The table covers 10 crystals that contain niobium. Its columns give the mean nearest-neighbour distance, formation energy and density, as calculated with PBEsol in VASP.

| crystal | structure | mean nearest-neighbour distance (Å) | formation energy (eV/atom) | density (g/cm³) |
|---|---|---|---|---|
| ScNbGe2O8 | I-4 | 1.830 | -2.450 | 5.7 |
| Ta2NbWO6 | Cm | 2.062 | -2.156 | 10.9 |
| Ta3Nb3Co2S12 | P321 | 2.332 | -1.122 | 6.9 |
| TaNbW2S8 | Pm | 2.379 | -0.732 | 7.0 |
| Nb4Co4Si3Ge | P-43m | 2.413 | -0.671 | 7.3 |
| Ta4NbC5 | R-3m | 2.219 | -0.666 | 13.3 |
| TiTa2NbCo8 | P3m1 | 2.455 | -0.263 | 11.2 |
| TaNb2Si3C6 | P3m1 | 1.959 | -0.008 | 6.0 |
| NbAg | WC type | 2.811 | 0.252 | 9.8 |
| MgNb3 | Cu3Au type | 2.931 | 0.292 | 7.1 |

Most crystals with a higher formation energy also show a larger mean nearest-neighbour distance. The tendency does not hold for TaNb2Si3C6 and TaNbW2S8. The formation energy of TaNb2Si3C6 is higher: -0.008 eV/atom against -0.732 eV/atom. But its mean nearest-neighbour distance is smaller: 1.959 Å against 2.379 Å. Of the crystals in the table, MgNb3 has the highest formation energy, at 0.292 eV/atom. ScNbGe2O8 has the lowest, at -2.450 eV/atom.